Calculated volume per atom, formation energy, degree of spin polarisation near the Fermi level and maximum atomic spin moment for crystals that contain gadolinium

Calculated values of volume per atom, formation energy, degree of spin polarisation near the Fermi level and maximum atomic spin moment for 14 crystals that contain gadolinium follow. Method: PBEsol, program: VASP.

| crystal | structure | volume per atom (Å³) | formation energy (eV/atom) | degree of spin polarisation (%) | max. spin moment of an atom (μB) |
|---|---|---|---|---|---|
| GdIrSi3 | I4mm | 16.956 | -0.88 | 13 | 6.74 |
| Gd2TiN3 | Immm | 12.810 | -1.68 | 29 | 6.75 |
| GdMg2 | cubic Laves | 25.602 | -0.08 | 7 | 6.85 |
| GdCoAgB2 | I-4m2 | 12.524 | -0.08 | 6 | 6.82 |
| GdN | NiAs type | 15.199 | -1.42 | 99 | 6.80 |
| GdYAs2 | R-3m | 24.114 | -1.57 | 13 | 6.79 |
| GdNi2 | cubic Laves | 14.773 | -0.44 | 1 | 6.78 |
| Gd2MnFeSi2 | P-4m2 | 17.646 | -0.63 | 43 | 6.88 |
| GdYPt2Pb2 | R3m | 24.774 | -0.83 | 12 | 6.85 |
| Gd2AuAs4 | P-4m2 | 21.389 | -0.87 | 9 | 6.77 |
| GdNiSi | P4/nmm | 17.467 | -0.82 | 13 | 6.90 |
| GdFeCoGe2 | I-4m2 | 15.534 | -0.62 | 8 | 6.80 |
| GdPd3B | Pm-3m | 15.634 | -0.61 | 5 | 6.78 |
| LiGdAg2 | P4/mmm | 20.646 | -0.14 | 10 | 6.91 |

As a rule, the entries with higher degrees of spin polarisation near the Fermi level show lower formation energies. Compare Gd2MnFeSi2 with GdIrSi3: degree of spin polarisation near the Fermi level 43 % and 13 %, formation energy -0.63 eV/atom and -0.88 eV/atom. Here the higher degree of spin polarisation near the Fermi level comes with the higher formation energy.